**Crystals of two elements, with computed degree of spin polarisation near the Fermi level, elastic constant C12 and net spin moment per atom**

Listed below are the degree of spin polarisation near the Fermi level, elastic constant C12 and net spin moment per atom of 6 crystals of two elements. None of the values is taken from experiment: each was calculated with PBE, with VASP used for the runs.

<table>
<tr><th>crystal</th><th>structure</th><th>degree of spin polarisation (%)</th><th>C12 (GPa)</th><th>net moment per atom (μB)</th></tr>
<tr><td>MnO</td><td>wurtzite</td><td>87.5</td><td>112</td><td>2.50</td></tr>
<tr><td>Co2Ag</td><td>CdI2 type</td><td>54.1</td><td>111</td><td>1.12</td></tr>
<tr><td>PrP</td><td>rock salt</td><td>97.4</td><td>13</td><td>0.99</td></tr>
<tr><td>CoCu</td><td>P4/nmm</td><td>63.7</td><td>79</td><td>0.79</td></tr>
<tr><td>Ni2Pd</td><td>CdI2 type</td><td>77.2</td><td>133</td><td>0.55</td></tr>
<tr><td>Mg7Ti</td><td>Fm-3m</td><td>41.3</td><td>36</td><td>0.20</td></tr>
</table>

No clear relation between the elastic constant C12 and the net spin moment per atom can be seen in this table. Although the elastic constant C12 is almost equal for MnO (112 GPa) and Co2Ag (111 GPa), a clear difference in net spin moment per atom is found, 2.50 μB compared with 1.12 μB.